Formation energy, mean nearest-neighbour distance and density across crystals that contain niobium

We ran PBEsol in VASP on 10 crystals that contain niobium. What came out is the formation energy, mean nearest-neighbour distance and density you see in the table. Everything is calculated except the mean atomic mass. That one you read off the formula.

| crystal | structure | formation energy (eV/atom) | mean atomic mass (u) | mean nearest-neighbour distance (Å) | density (g/cm³) |
|---|---|---|---|---|---|
| NbCrS2O10 | P4 | -1.7345 | 26 | 1.58 | 3.9 |
| NbCrP8 | C2 | -0.3745 | 39 | 2.23 | 4.1 |
| Li2NbSe2 | P-4m2 | -0.5697 | 53 | 2.55 | 4.3 |
| ScNbO4 | I4_1/a | -3.1707 | 34 | 1.93 | 5.2 |
| LaNbO4 | C2/c | -3.2644 | 49 | 1.97 | 6.0 |
| Nb4Al3C6 | P6_3/mmc | -0.3877 | 40 | 2.10 | 6.1 |
| HfTaNb2O8 | Pmmm | -2.8608 | 56 | 2.03 | 7.8 |
| HfNbMoN3 | Imm2 | -1.2064 | 68 | 2.15 | 10.6 |
| TiTa2NbN4 | P2/m | -1.3504 | 70 | 2.16 | 11.3 |
| TaNbMo4 | Cmmm | -0.1426 | 110 | 2.73 | 11.4 |

Now compare the mean nearest-neighbour distance with the formation energy. A larger mean nearest-neighbour distance mostly comes with a higher formation energy. The trend isn't perfect. Compare LaNbO4 with NbCrS2O10. Mean nearest-neighbour distance: 1.97 Å and 1.58 Å. Formation energy: -3.2644 eV/atom and -1.7345 eV/atom. So LaNbO4 has the larger mean nearest-neighbour distance, but its formation energy is lower. The mean nearest-neighbour distance runs from 1.58 Å for NbCrS2O10 up to 2.73 Å for TaNbMo4.